### Surface energy and mean nearest-neighbour distance in films with (001) faces from calculations

Here, 13 films with (001) faces are listed with their surface energy and mean nearest-neighbour distance. Each value was computed with MACE-MPA-0 in MACE 0.3.16.

| crystal | crystal structure | film | surface energy (J/m²) | mean nearest-neighbour distance (Å) |
|---|---|---|---|---|
| Fe2SiGe(001) | P2_1 | 4.5 Å | 1.773 | 2.3375 |
| NaBiSe2(001) | Fd-3m | 15.1 Å | 0.223 | 2.9102 |
| Na3AlP2(001) | Ibam | 9.0 Å | 0.542 | 2.5703 |
| Sr(001) | fcc | 9.0 Å | 0.280 | 4.2634 |
| HfO2(001) | I4_1/amd | 13.2 Å | 1.234 | 2.0722 |
| Hf5CN4(001) | I4/m | 6.8 Å | 1.542 | 2.2298 |
| LiAlO2(001) | P4_12_12 | 11.0 Å | 1.545 | 1.7858 |
| IrO2(001) | rutile | 9.5 Å | 2.201 | 1.9365 |
| NbB(001) | Cmcm | 7.9 Å | 2.896 | 2.0640 |
| AlAu2(001) | I4/mmm | 13.1 Å | 1.031 | 2.7557 |
| Ru2Si(001) | Pnma | 11.1 Å | 2.376 | 2.4371 |
| AgCl(001) | rock salt | 8.4 Å | 0.153 | 2.7852 |
| Cu2AgSn(001) | Cmcm | 8.8 Å | 0.714 | 2.7071 |

The mean nearest-neighbour distance ranges from 1.7858 Å for LiAlO2(001) to 4.2634 Å for Sr(001). Crystals with a higher surface energy tend to have a smaller mean nearest-neighbour distance. This is a general trend and not a strict rule. The trend does not hold for Ru2Si(001) and HfO2(001). Ru2Si(001) has a surface energy of 2.376 J/m², while HfO2(001) has 1.234 J/m². However, Ru2Si(001) has a mean nearest-neighbour distance of 2.4371 Å, which is larger than the 2.0722 Å of HfO2(001).